## Crystals of space group R3m: density and volume per atom

For 12 crystals of space group R3m, the density and volume per atom were calculated in SIESTA at the optB88-vdW level and are listed in the table. The mean atomic mass is not a calculated result. It follows from the formula.

| crystal | density (g/cm³) | volume per atom (Å³) | mean atomic mass (u) |
|---|---|---|---|
| LiScH2F2 | 2.387 | 10.7 | 15.3 |
| LiLaH2F2 | 4.156 | 12.4 | 31.0 |
| LiYH2F2 | 2.972 | 12.7 | 22.6 |
| AlNiCuIr | 11.013 | 12.9 | 85.4 |
| AlCu2Ir | 10.846 | 13.3 | 86.6 |
| WS2 | 7.436 | 18.5 | 82.7 |
| Al5As3P2 | 3.079 | 22.7 | 42.2 |
| CdSiTe2Se | 5.754 | 27.4 | 94.9 |
| Cd5Se2S3 | 4.936 | 27.5 | 81.6 |
| Cd7Se3S4 | 4.958 | 27.6 | 82.3 |
| Hg7Se3S4 | 7.362 | 28.5 | 126.4 |
| InSe | 5.213 | 30.9 | 96.9 |

The mean atomic mass mostly follows the volume per atom. A crystal whose volume per atom is larger usually also has a higher mean atomic mass. The tendency does not hold for Cd5Se2S3 and AlCu2Ir. With a volume per atom of 27.5 Å³ against 13.3 Å³, Cd5Se2S3 still has a mean atomic mass of 81.6 u, which is lower than the 86.6 u of AlCu2Ir.

Al5As3P2 and AlNiCuIr also go against the trend: Al5As3P2 has the larger volume per atom (22.7 Å³ against 12.9 Å³), yet its mean atomic mass is lower than that of AlNiCuIr (42.2 u against 85.4 u). The 5 crystals that contain selenium have a mean volume per atom of 28.4 Å³, the others one of 14.7 Å³.